Lattice parameter a and effective hole mass for a set of crystals of space group I-42m that contain sulfur

Below you will find 6 crystals of space group I-42m that contain sulfur with their lattice parameter a and effective hole mass, all of them computed with LDA in VASP.

```
crystal    a (Å)  hole mass (mₑ)
ZnCu2SiS4   5.16            0.47
Zn2AlAgS4   5.42            0.51
NaAg2PS4    5.97            0.61
NaAg2AsS4   6.03            0.64
SrLi2GeS4   6.45            0.72
NaNbAg2S4   5.96            0.72
```

There is a general tendency for the effective hole mass and the lattice parameter a to rise together, though not in every case. NaNbAg2S4 and NaAg2AsS4 go against this. The effective hole mass of NaNbAg2S4 is larger (0.72 mₑ against 0.64 mₑ), but its lattice parameter a is smaller than that of NaAg2AsS4 (5.96 Å against 6.03 Å).